Crystals of three elements: volume per atom and formation energy

Calculations with SCAN in VASP 6.6.1 supplied the volume per atom and formation energy for the 9 crystals of three elements listed here.

```
crystal            volume per atom (Å³)  formation energy (eV/atom)
AlInO3 (I4/mcm)                   9.823                       -2.45
YNbO4 (P-4m2)                    11.410                       -3.23
WMoO6 (C2/m)                     12.862                       -2.13
MgBi2O6 (P-42_1m)                13.060                       -1.24
LaAlO3 (P3m1)                    13.310                       -3.09
Pb2SO5 (C2/m)                    15.276                       -1.60
RbLi2Sb (Heusler)                25.349                       -0.50
Hg3SeS2 (I-4m2)                  26.848                       -0.17
In2HgTe4 (I-42m)                 35.144                       -0.34
```

Of all the entries, In2HgTe4 shows the largest volume per atom and AlInO3 the smallest: 35.144 Å³ against 9.823 Å³. Broadly speaking, formation energy and volume per atom increase together in this table.

The trend fails for WMoO6 against LaAlO3: WMoO6 leads in formation energy (-2.13 eV/atom against -3.09 eV/atom), but its volume per atom is smaller (12.862 Å³ against 13.310 Å³). A mean volume per atom of 12.623 Å³ is found for the 6 entries that contain oxygen, compared with 29.114 Å³ for the rest.